Tin vacancies in crystals that contain selenium: calculated gap between filled and empty levels, outward shift of the neighbours and maximum shift of a host atom

The table below lists the gap between filled and empty levels, outward shift of the neighbours and maximum shift of a host atom of 6 tin vacancies in crystals that contain selenium, all calculated with LDA in CP2K.

| crystal | crystal structure | defect | gap between filled and empty levels (eV) | mean outward shift of neighbours (Å) | max. shift of a host atom (Å) |
|---|---|---|---|---|---|
| Sn3Se2S | P-3m1 | Sn vacancy (next to 6 Se), cell of 23 atoms | 0.00 | 0.022 | 0.11 |
| SnSe2 | CdI2 type | Sn vacancy, cell of 26 atoms | 0.05 | -0.104 | 0.94 |
| Ge2SnTe2Se | P3m1 | Sn vacancy, cell of 23 atoms | 0.00 | 0.077 | 0.30 |
| GeSn2Te2Se | P3m1 | Sn vacancy (next to 6 Te), cell of 23 atoms | 0.00 | -0.070 | 0.35 |
| ZrSnSe2S2 | P3m1 | Sn vacancy, cell of 23 atoms | 0.37 | -0.053 | 1.07 |
| Sn2SeS3 | Imm2 | Sn vacancy (next to 4 S and 2 Se), cell of 23 atoms | 0.29 | 0.010 | 1.32 |

As a rule, though not a strict one, the crystals with a larger maximum shift of a host atom are also those with a larger gap between filled and empty levels. One exception is the Sn vacancy in Sn2SeS3 compared with the Sn vacancy in ZrSnSe2S2. Although the maximum shift of a host atom of the Sn vacancy in Sn2SeS3 is larger, at 1.32 Å against 1.07 Å, its gap between filled and empty levels of 0.29 eV is smaller than the 0.37 eV of the Sn vacancy in ZrSnSe2S2.